Density of states near the Fermi level, substitution energy and distance to the site's neighbours in bromine-doped crystals

For 7 bromine-doped crystals I computed the density of states near the Fermi level, substitution energy and distance to the site's neighbours using LDA as implemented in CP2K 2026.2. The values are collected below.

\begin{tabular}{lrrrrr}
\hline
crystal & crystal structure & defect & DOS within 0.4 eV of the Fermi level (states/eV per atom) & substitution energy (eV) & mean distance to neighbours (Å) \\
\hline
LaTe3 & – & Br-doped, sheet, cell of 32 atoms & 0.67 & -2.191 & 3.128 \\
ZrMo3Te8 & Pm & Br-doped, cell of 24 atoms & 0.53 & -0.489 & 2.762 \\
TiMo3Te5Se3 & P3m1 & Br-doped, cell of 36 atoms & 0.34 & 0.403 & 2.626 \\
TiMoSe2S2 & P3m1 & Br-doped, cell of 24 atoms & 0.33 & -0.355 & 2.597 \\
Sn2TeSeS2 & P3m1 & Br-doped, −2\% biaxial strain in the (0001) plane, cell of 24 atoms & 0.25 & -1.429 & 2.903 \\
CuAsS & Pnma & Br-doped, cell of 24 atoms & 0.18 & 0.679 & 2.581 \\
SnO & P4/nmm & Br-doped, cell of 32 atoms & 0.10 & 3.731 & 2.845 \\
\hline
\end{tabular}

Crystals with a higher density of states near the Fermi level mostly have a lower substitution energy, though not without exceptions. Br-doped TiMo3Te5Se3 does not fit this: its density of states near the Fermi level is higher than that of Br-doped Sn2TeSeS2 (0.34 states/eV per atom against 0.25 states/eV per atom), yet its substitution energy is higher (0.403 eV against -1.429 eV). Mean substitution energy: -0.926 eV over the 4 crystals that contain tellurium, 1.352 eV over the rest. Of all entries, Br-doped SnO comes out with the highest substitution energy (3.731 eV), while Br-doped LaTe3 has the lowest (-2.191 eV). For the defect energies I assume neutral defects and atoms exchanged with the pure elements.